We calculated formation energy and effective electron mass for 11 crystals that contain indium. The method was r2SCAN and the program was VASP 6.6.1. The results are collected in the table below.

```
crystal        structure  formation energy (eV/atom)  electron mass (mₑ)
Zn2Al3InO8          R-3m                     −2.6054               0.328
In2O3               Pbcn                     −1.8392               0.173
YSc4AlIn2N8         C2/m                     −1.4176               0.425
Al2InP2N              Pm                     −0.5902               0.191
AlGa3InAs3P2          Cm                     −0.4865               0.092
Al2GaIn5Sb2P6       Fmm2                     −0.3773               0.103
Al3InSb2As2         Cmm2                     −0.3687               0.130
Al3InSb2As2        P-4m2                     −0.3622               0.120
In3Os           P4_2/mnm                     −0.0792               0.585
GaIn3H12            R-3m                      0.2581               0.276
In2H2C             I-4m2                      0.6455               0.251
```

Knowing the effective electron mass of a crystal here tells us little about its formation energy. The two are not clearly related. For the effective electron mass, the two ends of the range are In3Os and AlGa3InAs3P2. In3Os sits at the top with 0.585 mₑ, and AlGa3InAs3P2 sits at the bottom with 0.092 mₑ.